We ran MS2 calculations in VASP for 7 crystals that contain oxygen, and the table shows the resulting band gap and effective electron mass. The structures used here were relaxed beforehand with PBE. The mean atomic mass is not a calculated result. It follows directly from the formula.

```
crystal            band gap (eV)  electron mass (mₑ)  mean atomic mass (u)
MgH4BrClO2 (Cm)             5.05               0.406                 19.52
ZrHf3O8 (I-42d)             4.45               0.639                 62.89
GeCO4 (F-43m)               3.23               0.507                 24.77
HfTiPb2O6 (Pmm2)            2.48               0.315                 73.68
Ta2NbVO10 (Amm2)            2.04               1.216                 47.55
Ba2Sb2O5 (P2_1/c)           1.91               0.560                 66.46
SnPbO3 (I4/m)               1.52               0.486                 74.78
```

The largest band gap in this set belongs to MgH4BrClO2 (5.05 eV). The smallest belongs to SnPbO3 (1.52 eV). The band gap mostly runs against the mean atomic mass: when the mean atomic mass is higher, the band gap is usually smaller. The trend does not hold for ZrHf3O8 and GeCO4. ZrHf3O8 has a higher mean atomic mass than GeCO4 (62.89 u and 24.77 u). Its band gap of 4.45 eV is still larger than the 3.23 eV of GeCO4.